The table below lists the maximum instantaneous d-shell moment and maximum lasting d-shell moment of 14 crystals that contain sulfur, which we calculate with PBEsol+DMFT in w2dynamics. A relaxation with r2SCAN provides the crystal structures for these calculations. The DMFT results are for the paramagnetic state at 600 K. The mean atomic mass is not a calculated result. It follows from the formula.

\begin{tabular}{lrrrr}
\hline
crystal & structure & mean atomic mass (u) & max. instantaneous moment of a d shell (μB) & max. lasting moment of a d shell (μB) \\
\hline
ZnCuS2 & P3m1 & 48.26 & 0.326 & 0.01 \\
Sr2CuSO2 & Immm & 50.47 & 0.498 & 0.02 \\
Ba6Ni5S15 & R32 & 61.47 & 1.079 & 0.27 \\
TiZnCu2Se2S2 & C2 & 57.80 & 1.484 & 0.04 \\
TiZnCu2Se2S2 & Ama2 & 57.80 & 1.526 & 0.37 \\
LaNbS4 & I4\_1/a & 60.01 & 1.641 & 0.00 \\
LiNbS2 & P6\_3/mmc & 40.99 & 1.651 & 0.02 \\
MgNb2S4 & Pnnm & 48.34 & 1.656 & 0.05 \\
NbS & WC type & 62.48 & 1.718 & 0.11 \\
VGe3S8 & Immm & 43.78 & 1.821 & 0.57 \\
V5S4 & I4/m & 42.55 & 1.856 & 0.25 \\
Ti3VS8 & Immm & 37.59 & 1.921 & 0.83 \\
FeCu3Se2S2 & Cmm2 & 58.57 & 2.677 & 2.32 \\
RbCr5S8 & C2/m & 42.99 & 3.290 & 3.07 \\
\hline
\end{tabular}

Of all crystals in the table, RbCr5S8 has the largest maximum instantaneous d-shell moment (3.290 μB) and ZnCuS2 the smallest (0.326 μB). In most cases, a larger maximum instantaneous d-shell moment goes together with a larger maximum lasting d-shell moment.

One departure is seen for LiNbS2, whose maximum instantaneous d-shell moment of 1.651 μB is larger than the 1.079 μB of Ba6Ni5S15, while its maximum lasting d-shell moment of 0.02 μB is smaller than the 0.27 μB of Ba6Ni5S15. A further case is MgNb2S4, which has a larger maximum instantaneous d-shell moment than TiZnCu2Se2S2 (Ama2) (1.656 μB and 1.526 μB) but a maximum lasting d-shell moment that is smaller than the one for TiZnCu2Se2S2 (Ama2) (0.05 μB versus 0.37 μB).

Calculations of this kind do not show whether all of these crystals can be made, and some of them exist only on paper.